# Calculated effective electron mass, mean nearest-neighbour distance, minimum optical phonon frequency and effective hole mass of crystals that contain tellurium

We collect here the effective electron mass, mean nearest-neighbour distance, minimum optical phonon frequency and effective hole mass of 6 crystals that contain tellurium. PBEsol calculations in the unnamed plane-wave code provide every value.

| crystal | structure | electron mass (mₑ) | mean nearest-neighbour distance (Å) | min. optical phonon at Γ (cm⁻¹) | hole mass (mₑ) |
|---|---|---|---|---|---|
| WTeO6 | R-3 | 0.7 | 1.902 | 173.99 | 4.421 |
| ZnBeTe2 | I-42d | 0.3 | 2.482 | 66.05 | 0.255 |
| MgZn3TeS3 | P3m1 | 0.1 | 2.376 | 42.17 | 0.271 |
| NaSbTe2 | P3m1 | 0.2 | 2.878 | 39.12 | 0.128 |
| Zn2CdTe3 | P6_3mc | 0.1 | 2.658 | 21.32 | 0.207 |
| SnTeO4 | Pnma | 1.1 | 1.896 | -44.44 | 1.765 |

The mean nearest-neighbour distance ranges from 1.896 Å for SnTeO4 to 2.878 Å for NaSbTe2. As a rule, the crystals with the larger effective hole mass show the smaller mean nearest-neighbour distance. Compare WTeO6 with SnTeO4: the effective hole mass of WTeO6, 4.421 mₑ, exceeds that of SnTeO4, 1.765 mₑ, yet the mean nearest-neighbour distance of WTeO6, 1.902 Å, is larger than the 1.896 Å of SnTeO4.

In the phonon table, a negative frequency stands for an imaginary mode, and such a mode shows that the structure is not stable in this form.